# Computed surface energy and mean nearest-neighbour distance for a set of films with (11-20) faces that contain nitrogen

The table lists the surface energy and mean nearest-neighbour distance of 12 films with (11-20) faces that contain nitrogen, calculated with SevenNet-0 in SevenNet.

```
crystal         crystal structure    film  surface energy (J/m²)  mean nearest-neighbour distance (Å)
WN2(11-20)               P6_3/mmc   8.8 Å                    1.5                                1.569
AlBN2(11-20)                  R3m   7.1 Å                    1.1                                1.593
Hf2CN4(11-20)               P-3m1   8.8 Å                    1.2                                1.698
AlWN2(11-20)                 P3m1   8.9 Å                    1.0                                1.914
ScN(11-20)               P6_3/mmc   5.5 Å                    1.2                                2.035
MoN(11-20)                WC type   7.2 Å                    1.3                                2.094
TiNb3N4(11-20)              P-6m2   7.4 Å                    2.2                                2.106
GaInAsN(11-20)               P3m1   7.5 Å                    0.3                                2.120
HfTiN2(11-20)               P-6m2   9.1 Å                    2.2                                2.121
Hf3N2(11-20)                  R3m   6.4 Å                    1.5                                2.125
NbN(11-20)                WC type  10.3 Å                    2.1                                2.165
Ca2NF(11-20)                 R-3m   5.3 Å                    1.1                                2.317
```

Knowing the surface energy of a crystal in this set gives little indication of its mean nearest-neighbour distance.